Results for crystals of three elements: density, elastic constant C44 and volume per atom

Calculations with SevenNet-l3i5 in SevenNet 0.13.0 have given us the density, elastic constant C44 and volume per atom of 7 crystals of three elements, which are set out in the table below.

| crystal | density (g/cm³) | C44 (GPa) | volume per atom (Å³) |
|---|---|---|---|
| LiAg2As (Heusler) | 7.1 | 24.03 | 17.3 |
| Cu3AsSe3 (R3c) | 5.9 | 12.40 | 20.2 |
| ZrTiC2 (P4/nmm) | 5.8 | 134.73 | 11.7 |
| GaInSb2 (P3m1) | 5.3 | 12.09 | 33.2 |
| Cs3CuS (P6_3/mmc) | 3.4 | 2.53 | 48.0 |
| TiSi4C5 (R3m) | 3.3 | 27.08 | 11.0 |
| Li4CuF5 (I4/mmm) | 3.2 | 22.82 | 9.6 |

Looking across the table, the elastic constant C44 and the volume per atom mostly move in opposite directions, so that a higher elastic constant C44 usually comes with a smaller volume per atom. This tendency does not hold everywhere. ZrTiC2 has a higher elastic constant C44 than Li4CuF5 (134.73 GPa against 22.82 GPa), yet its volume per atom of 11.7 Å³ is larger than the 9.6 Å³ of Li4CuF5. The elastic constant C44 ranges from 2.53 GPa for Cs3CuS up to 134.73 GPa for ZrTiC2.